## Computed effective hole mass and band gap for single layers

The table below gives the effective hole mass and band gap of 8 single layers. All values were obtained from r2SCAN calculations carried out in VASP.

| crystal | hole mass (mₑ) | band gap (eV) |
|---|---|---|
| Pb8TeSe3S4 | 0.31 | 1.74 |
| Al2GaIn3Te2Se4 | 0.31 | 1.92 |
| ScSnSbS4 | 0.34 | 1.17 |
| ZrSn2Se5S | 0.34 | 0.73 |
| Sn3Se5S | 0.41 | 1.23 |
| GaGe2SbS5 | 0.58 | 0.61 |
| CdSnBi4Te8 | 0.60 | 0.39 |
| Pt4Te4Se3S | 0.99 | 1.15 |

Of the crystals considered, Al2GaIn3Te2Se4 has the largest band gap, at 1.92 eV, whereas CdSnBi4Te8, at 0.39 eV, has the smallest. In general, the effective hole mass tends to be smaller where the band gap is larger. This tendency is not without exceptions. Pt4Te4Se3S has a larger band gap than GaGe2SbS5 (1.15 eV against 0.61 eV), yet its effective hole mass is larger (0.99 mₑ against 0.58 mₑ). Averaged over the 5 crystals that contain selenium, the band gap is 1.35 eV. For the other crystals the mean is 0.72 eV.